### Computed Debye temperature, longitudinal speed of sound and formation energy, crystals of space group C2/m

SevenNet was used with SevenNet-l3i5 to calculate the Debye temperature, longitudinal speed of sound and formation energy of the 20 crystals of space group C2/m tabulated below.

| crystal | elastic Debye temperature (K) | longitudinal speed of sound (km/s) | formation energy (eV/atom) |
|---|---|---|---|
| Rb8NbGaO8 | 153.6 | 2.59 | −1.4383 |
| TaPb2SbS6 | 167.1 | 3.40 | −0.5237 |
| Al5In | 172.3 | 4.27 | 0.0881 |
| TaGa6W | 184.2 | 3.97 | −0.0408 |
| Pb4SeS3 | 195.5 | 3.31 | −0.5464 |
| K8NbGaO8 | 219.9 | 3.58 | −1.5048 |
| CoAu2Rh | 220.7 | 3.99 | 0.2444 |
| Sn5SeS4 | 232.4 | 4.04 | −0.4115 |
| Ge8Te3Se2S3 | 249.1 | 3.61 | −0.1390 |
| MnRu5Sn6 | 249.2 | 4.40 | −0.1268 |
| Sr2RuBiO6 | 293.0 | 5.01 | −1.8137 |
| CoPd2Rh | 341.2 | 5.12 | 0.1114 |
| Hf5S2N5 | 365.5 | 5.05 | −1.6106 |
| Ni2Cu3 | 369.9 | 5.08 | 0.0178 |
| AlIn3Cu4O8 | 374.1 | 5.60 | −1.3428 |
| Ta8Ag2O21 | 395.7 | 5.85 | −2.5198 |
| Sc5Al2P7 | 405.3 | 6.62 | −1.1268 |
| CoNi2Rh | 464.2 | 6.22 | 0.0741 |
| WMo3Si8 | 510.1 | 6.86 | −0.4783 |
| Zn2Al2GaInO8 | 567.3 | 7.07 | −2.0954 |

There is a broad tendency for a higher longitudinal speed of sound to go with a higher Debye temperature. Al5In and Ge8Te3Se2S3 go against this tendency. The longitudinal speed of sound of Al5In is higher (4.27 km/s compared with 3.61 km/s), but its Debye temperature, at 172.3 K, is lower than the 249.1 K of Ge8Te3Se2S3. TaGa6W is a further exception: its longitudinal speed of sound of 3.97 km/s is higher than the 3.58 km/s of K8NbGaO8, yet its Debye temperature of 184.2 K is lower than that of K8NbGaO8 (219.9 K). Taking only the 4 crystals that contain aluminium, the mean longitudinal speed of sound comes to 5.89 km/s. The other crystals give a mean of 4.50 km/s.